### Fermi velocity and density of states near the Fermi level of crystals of space group P4/mmm that contain rhodium

Here we give the Fermi velocity and density of states near the Fermi level for 10 crystals of space group P4/mmm that contain rhodium. These are calculated values, obtained with PBE in Quantum ESPRESSO. Unlike the other columns, the mean atomic mass comes from the formula alone, not from the calculations.

| crystal | mean Fermi velocity (×10⁵ m/s) | mean atomic mass (u) | DOS within 0.2 eV of the Fermi level (states/eV per atom) |
|---|---|---|---|
| Al3Rh | 7.215 | 46.0 | 0.4 |
| Al2Rh | 7.203 | 52.3 | 0.4 |
| Al2CuRh | 7.186 | 55.1 | 0.3 |
| Al2RhMo | 5.385 | 63.2 | 0.6 |
| AlCu2Rh | 6.304 | 64.2 | 0.2 |
| TiRh | 3.546 | 75.4 | 1.2 |
| Al2PtRh | 6.027 | 88.0 | 0.4 |
| NbRh | 5.895 | 97.9 | 0.8 |
| La2ZnRh | 3.829 | 111.5 | 0.9 |
| RhRe | 5.045 | 144.6 | 0.9 |

The highest Fermi velocity in the table, 7.215 ×10⁵ m/s, is found for Al3Rh. At the other end, TiRh has the lowest Fermi velocity, 3.546 ×10⁵ m/s. In this set, a higher density of states near the Fermi level generally comes with a lower Fermi velocity, although the relation is not strict.

Compare Al3Rh and AlCu2Rh. The density of states near the Fermi level of Al3Rh (0.4 states/eV per atom) is higher than that of AlCu2Rh (0.2 states/eV per atom), but the Fermi velocity of Al3Rh (7.215 ×10⁵ m/s) is higher than that of AlCu2Rh (6.304 ×10⁵ m/s). The 6 crystals that contain aluminium have a mean Fermi velocity of 6.553 ×10⁵ m/s, compared with 4.579 ×10⁵ m/s for the rest.